### Calculated band gap, density and mean nearest-neighbour distance of crystals of space group Cm

Calculated with r2SCAN+rVV10 in VASP, the band gap, density and mean nearest-neighbour distance of 11 crystals of space group Cm are set out below.

```
crystal       band gap (eV)  density (g/cm³)  mean nearest-neighbour distance (Å)
Y3Sc2Ga3N8              1.8            5.556                                 2.05
ScGe2BiTe4Se            0.7            6.101                                 2.78
Mo4Te4Se3S              0.7            7.004                                 2.57
AlB2SbN2                0.5            3.469                                 1.66
In6Sn3Te11Se            0.0            6.419                                 2.93
AlB2AsN2                1.6            2.983                                 1.61
AlB2PN2                 1.7            2.233                                 1.59
NbWTe4                  0.0            8.275                                 2.74
SiGe                    0.6            3.926                                 2.38
Nb4Te7Se                0.0            6.903                                 2.74
PtSn2Se3S3              1.1            6.079                                 2.52
```

Of the crystals listed, In6Sn3Te11Se has the largest mean nearest-neighbour distance (2.93 Å) and AlB2PN2 the smallest mean nearest-neighbour distance (1.59 Å). On the whole, a larger mean nearest-neighbour distance goes with a higher density. One departure from the tendency involves ScGe2BiTe4Se and Mo4Te4Se3S. Although ScGe2BiTe4Se has the larger mean nearest-neighbour distance of the two, at 2.78 Å against 2.57 Å, its density of 6.101 g/cm³ is lower than the 7.004 g/cm³ of Mo4Te4Se3S. The mean nearest-neighbour distance grows with every step down the group, as the series AlB2PN2 1.59 Å, AlB2AsN2 1.61 Å, AlB2SbN2 1.66 Å shows.